### The minimum optical phonon frequency and density of crystals that contain sulfur

Calculated minimum optical phonon frequency and density are given for 9 crystals that contain sulfur. The calculations were done with PBE in the unnamed code.

```
crystal            min. optical phonon at Γ (cm⁻¹)  density (g/cm³)
Ga2S3 (Cc)                                      70              3.4
Ga2S3 (R-3)                                     68              4.0
LiTaS3 (R3c)                                    48              4.9
BeCd2Se2S (I-4m2)                               47              4.9
In2HgS4 (P-42m)                                 42              4.9
ZnPbSeS (R3m)                                   39              6.0
Zn3Cd2Te2S3 (R3m)                               25              4.9
Cd4Hg2TeS5 (P3m1)                               16              5.7
NaLi2Bi3S6 (C2/m)                              -29              5.2
```

A tendency is seen between density and minimum optical phonon frequency. Where the density is higher, the minimum optical phonon frequency is mostly lower. Against this tendency, the minimum optical phonon frequency of ZnPbSeS (39 cm⁻¹) is higher than that of NaLi2Bi3S6 (-29 cm⁻¹), although ZnPbSeS has a higher density (6.0 g/cm³ against 5.2 g/cm³). In the table, imaginary phonon frequencies are given as negative numbers. A negative entry indicates that the structure is not stable in this form.